### A table of maximum gap near the Fermi level and maximum atomic spin moment for point defects in crystals that contain oxygen

In this example we look at 8 point defects in crystals that contain oxygen. For each of them the table gives the maximum gap near the Fermi level and maximum atomic spin moment, all calculated with PBEsol using Quantum ESPRESSO 7.5.

```json
[
  {"crystal": "ZnGa2O4", "crystal structure": "spinel", "defect": "Zn vacancy, cell of 27 atoms", "max. gap near the Fermi level (eV)": 2.401, "max. spin moment of an atom (μB)": 0.386},
  {"crystal": "MgO", "crystal structure": "wurtzite", "defect": "Fe-doped, cell of 36 atoms", "max. gap near the Fermi level (eV)": 1.685, "max. spin moment of an atom (μB)": 3.176},
  {"crystal": "MgAlGaO4", "crystal structure": "R3m", "defect": "Mg-on-Al antisite, cell of 28 atoms", "max. gap near the Fermi level (eV)": 2.999, "max. spin moment of an atom (μB)": 0.110},
  {"crystal": "GeO2", "crystal structure": "P3_221", "defect": "11.1% Al", "max. gap near the Fermi level (eV)": 3.111, "max. spin moment of an atom (μB)": 0.193},
  {"crystal": "InGaZnO4", "crystal structure": "R3m", "defect": "Zn vacancy, cell of 27 atoms", "max. gap near the Fermi level (eV)": 1.391, "max. spin moment of an atom (μB)": 0.407},
  {"crystal": "Sr2LaRuO6", "crystal structure": "R-3", "defect": "La-on-Sr antisite, cell of 30 atoms", "max. gap near the Fermi level (eV)": 1.605, "max. spin moment of an atom (μB)": 1.394},
  {"crystal": "MnCO3", "crystal structure": "R-3c", "defect": "C vacancy, cell of 39 atoms", "max. gap near the Fermi level (eV)": 0.619, "max. spin moment of an atom (μB)": 3.716},
  {"crystal": "YTaO4", "crystal structure": "P2/c", "defect": "Ta interstitial, cell of 25 atoms", "max. gap near the Fermi level (eV)": 2.482, "max. spin moment of an atom (μB)": 0.183}
]
```

- In most cases, the crystal with the larger maximum atomic spin moment of a pair is also the one whose maximum gap near the Fermi level is smaller, so one property tends to fall as the other rises.
- Not every pair follows the trend, however. Fe-doped MgO has a larger maximum atomic spin moment than the Zn vacancy in InGaZnO4, with 3.176 μB compared with 0.407 μB, but its maximum gap near the Fermi level of 1.685 eV is larger than the 1.391 eV of the Zn vacancy in InGaZnO4.
- Reading down the column, we find that the maximum gap near the Fermi level is largest for GeO2 with 11.1% Al, at 3.111 eV, and smallest for the C vacancy in MnCO3, at 0.619 eV.